## Calculated defect formation energy, outward shift of the neighbours and maximum shift of a host atom: germanium vacancies

The table lists defect formation energy, outward shift of the neighbours and maximum shift of a host atom for 8 germanium vacancies, calculated with PET-OMat-S in UPET 0.3.1.

| crystal | crystal structure | defect | defect formation energy (eV) | mean outward shift of neighbours (Å) | max. shift of a host atom (Å) |
|---|---|---|---|---|---|
| SiGeO4 | I-4 | Ge vacancy, cell of 29 atoms | 9.517 | -0.30 | 1.015 |
| SiGe15 | P3m1 | Ge vacancy (site 3 of 15), cell of 47 atoms | 2.443 | -0.31 | 0.460 |
| SiGe | P2_1 | Ge vacancy (site 1 of 8), cell of 31 atoms | 2.701 | -0.33 | 0.443 |
| Si5Ge | C2/m | Ge vacancy, cell of 35 atoms | 3.444 | -0.27 | 0.438 |
| Ge7Te6Se | R3 | Ge vacancy (site 3 of 3), cell of 27 atoms | 0.355 | 0.03 | 0.263 |
| SiGe5N8 | Pm | Ge vacancy (site 5 of 5), cell of 27 atoms | 8.855 | 0.02 | 0.249 |
| HfTa2Ge6 | C222 | Ge vacancy (next to 5 Ge, 3 Hf and 2 Ta), cell of 35 atoms | 1.465 | -0.03 | 0.187 |
| Si2GeN4 | Pm | Ge vacancy (site 1 of 2), cell of 27 atoms | 8.540 | 0.01 | 0.143 |

Maximum shift of a host atom ranges from 0.143 Å for the Ge vacancy in Si2GeN4 to 1.015 Å for the Ge vacancy in SiGeO4. As a tendency, maximum shift of a host atom is smaller in crystals whose outward shift of the neighbours is larger. The tendency does not hold for the Ge vacancy in SiGeO4 and the Ge vacancy in SiGe. Although the outward shift of the neighbours of the Ge vacancy in SiGeO4 (-0.30 Å) is larger than that of the Ge vacancy in SiGe (-0.33 Å), its maximum shift of a host atom (1.015 Å) is larger than that of the Ge vacancy in SiGe (0.443 Å). Compared with the Ge vacancy in HfTa2Ge6, the Ge vacancy in Ge7Te6Se too has the larger outward shift of the neighbours (0.03 Å against -0.03 Å) but a maximum shift of a host atom that is larger (0.263 Å against 0.187 Å). Defect energies are for neutral defects, with atoms exchanged with the pure elements.